Using SCAN+rVV10 within VASP, we calculated the formation energy, lattice parameter a and band gap of 6 crystals of space group P4/mmm that contain tin. The results are collected in the table.

```
crystal    formation energy (eV/atom)  a (Å)  band gap (eV)
SrCaSn2O6                      −2.471  5.706            2.4
AuPd2Sn                        −0.335  4.012            0.0
AgPd2Sn                        −0.315  3.984            0.0
BaCaSn2O6                      −2.483  5.755            2.1
CaSn2PbO6                      −1.994  5.715            2.4
CdSnSe2                        −0.463  4.116            0.0
```

Of all entries, AgPd2Sn shows the highest formation energy, −0.315 eV/atom, whereas the formation energy of BaCaSn2O6, −2.483 eV/atom, is the lowest. The formation energy generally runs counter to the lattice parameter a, being lower in crystals whose lattice parameter a is larger.

A counterexample is given by CaSn2PbO6 and SrCaSn2O6. With a lattice parameter a of 5.715 Å, CaSn2PbO6 exceeds SrCaSn2O6 (5.706 Å) in this respect, but its formation energy, −1.994 eV/atom, is higher than the −2.471 eV/atom found for SrCaSn2O6. The 3 crystals that contain calcium have a mean formation energy of −2.316 eV/atom, compared with −0.371 eV/atom for the remaining entries.